**Table of volume per atom and density for crystals of space group Immm**

The values in the following table are the volume per atom and density of 7 crystals of space group Immm. I obtained them from PET-OMat-S calculations carried out in UPET 0.3.1. The column of mean atomic mass needs no calculation, since the formula fixes it.

| crystal | volume per atom (Å³) | mean atomic mass (u) | density (g/cm³) |
|---|---|---|---|
| Mg2NbO3 | 10.4 | 31.59 | 5.04 |
| Hf3SiO8 | 11.5 | 57.63 | 8.34 |
| Hf3GeO8 | 12.0 | 61.34 | 8.51 |
| Hf3SnO8 | 12.7 | 65.18 | 8.52 |
| Ca2ZnO3 | 12.8 | 32.26 | 4.18 |
| Pt2Rh | 15.1 | 164.36 | 18.11 |
| Pd2Pt4Si2Ge | 16.2 | 124.66 | 12.81 |

I see a general tendency for the volume per atom to be larger in crystals whose mean atomic mass is higher. Compare Hf3GeO8 and Ca2ZnO3. Although the mean atomic mass of Hf3GeO8 (61.34 u) is higher than that of Ca2ZnO3 (32.26 u), the volume per atom of Hf3GeO8 (12.0 Å³) is smaller than that of Ca2ZnO3 (12.8 Å³). The volume per atom ranges from 10.4 Å³ for Mg2NbO3 to 16.2 Å³ for Pd2Pt4Si2Ge.